I ran PET-OMat-S calculations in UPET for 16 crystals of space group Pmc2_1, and the table below gives the minimum optical phonon frequency, volume per atom, density and maximum zone-centre phonon frequency without LO shift that came out of them.

```
crystal     min. optical phonon at Γ (cm⁻¹)  volume per atom (Å³)  density (g/cm³)  max. phonon at Γ, no LO shift (cm⁻¹)
ZrPt2Si3                                 19                16.420             9.53                                385.30
ZrCoGe2                                  38                16.454             7.45                                259.12
Ta3NbPt2                                 40                17.570            16.16                                229.55
AlGaSbN                                  40                18.641             5.18                                647.08
CoAuSi2                                  47                14.235             9.10                                371.82
ZnCdO2                                   55                14.559             5.98                                498.88
HfWO5                                    57                17.780             5.90                                968.12
TiPtGe2                                  71                17.076             9.44                                287.31
Co4GeSn                                  82                12.713             9.30                                277.10
MnZnO2                                   88                13.275             4.76                                490.91
MgCuO2                                  106                12.001             4.15                                553.17
ZrHfMo2Si2                              107                16.789             8.54                                392.04
VPdSi2                                  108                14.438             6.14                                407.34
FeNiGe2                                 111                13.423             8.03                                299.48
CoCuSiGe                                113                13.386             6.92                                374.74
ZrHfSi2                                 113                17.440             7.76                                388.01
```

The density and the maximum zone-centre phonon frequency without LO shift broadly run against each other here, so that a higher density usually comes with a lower maximum zone-centre phonon frequency without LO shift. ZrPt2Si3 and ZrCoGe2 go against the trend. With a density of 9.53 g/cm³, ZrPt2Si3 lies above ZrCoGe2 at 7.45 g/cm³, while its maximum zone-centre phonon frequency without LO shift is higher, at 385.30 cm⁻¹ against 259.12 cm⁻¹. I also found ZrHfMo2Si2 and CoCuSiGe running the other way. The density of ZrHfMo2Si2 is higher than that of CoCuSiGe, 8.54 g/cm³ versus 6.92 g/cm³, and yet the maximum zone-centre phonon frequency without LO shift of ZrHfMo2Si2 is higher, at 392.04 cm⁻¹ versus 374.74 cm⁻¹.

Calculations like these leave open whether all of the crystals can be made, and some have so far only been described on paper.